## Calculated effective electron mass, formation energy and band gap for crystals that contain chlorine

For 10 crystals that contain chlorine, the effective electron mass, formation energy and band gap were computed at the LDA level with GPAW. The table gives the results.

```
crystal     structure  electron mass (mₑ)  formation energy (eV/atom)  band gap (eV)
K2BrCl           R-3m                0.38                     -2.0713            4.5
NaLi5Cl6         C2/m                0.46                     -2.0093            6.2
K4IBrCl2         P2/m                0.37                     -2.0006            3.8
K4I2BrCl       P2_1/m                0.34                     -1.9069            3.8
Li5CuCl6         C2/m                0.51                     -1.7516            2.9
Li2InCl5         I4/m                0.88                     -1.5661            2.5
Cs2CdHgCl6      Fm-3m                0.19                     -1.5484            0.4
RbNaPb2Cl6     P4/mmm                0.60                     -1.4427            1.4
Mg2PCl          P-6m2                0.28                     -1.0355            1.1
Tl2TeCl6        Fm-3m                0.42                     -0.9584            2.1
```

Sorting the crystals by effective electron mass gives no recognizable pattern in the band gap.